For 7 crystals of space group R-3, the table gives the band gap and lattice parameter a. These are calculated values, obtained with PBE+U in SIESTA 5.4.2. The mean atomic mass is fixed by the composition, so it is given here without any calculation.

| crystal | band gap (eV) | mean atomic mass (u) | a (Å) |
|---|---|---|---|
| Li2NbBiO6 | 0.913 | 41 | 5.301 |
| MnNiO3 | 1.717 | 32 | 4.987 |
| Li8SnO6 | 3.481 | 18 | 5.564 |
| TiRuO3 | 0.441 | 39 | 5.362 |
| ZnGeO3 | 1.954 | 37 | 5.080 |
| MgTiO3 | 3.680 | 24 | 5.142 |
| Li2TaNbO6 | 2.672 | 38 | 5.231 |

Of all the crystals in the table, MgTiO3 has the largest band gap, 3.680 eV, and TiRuO3 the smallest, 0.441 eV. Crystals with a higher mean atomic mass mostly have a smaller band gap. Li2TaNbO6 and MnNiO3 go against this. Although Li2TaNbO6 has the higher mean atomic mass of the two (38 u and 32 u), its band gap of 2.672 eV is larger than the 1.717 eV of MnNiO3.